Table of ionisation energy and band gap for sheets that contain sulfur

Each row is one of 11 sheets that contain sulfur. The columns hold the ionisation energy and band gap. We calculated them in GPAW with PBEsol. We did not relax the structures with the same method. That step was done with r2SCAN+D3(BJ).

```
crystal	form	ionisation energy (eV)	band gap (eV)
Hf2SnS6	2 layers	6.562	0.95
TiSn2S6	2 layers	6.420	0.48
HfS2	single layer	6.389	1.15
InS	single layer	6.362	1.78
Hf3SeS5	single layer	6.209	1.08
HfTiS4	2 layers	6.095	0.31
MoS2	single layer	5.986	1.66
HfS3	2 layers	5.890	0.96
Pt2SnSe4S2	2 layers	5.775	1.26
HfSeS	5 layers	5.755	0.51
WMoSe3S	2 layers	4.908	1.14
```

InS has the largest band gap in the table, at 1.78 eV. HfTiS4 has the smallest band gap, at 0.31 eV. There is no clear link between the band gap and the ionisation energy here. A similar band gap does not mean a similar ionisation energy. HfS2 and WMoSe3S show this: 1.15 eV and 1.14 eV for the band gap, but 6.389 eV and 4.908 eV for the ionisation energy.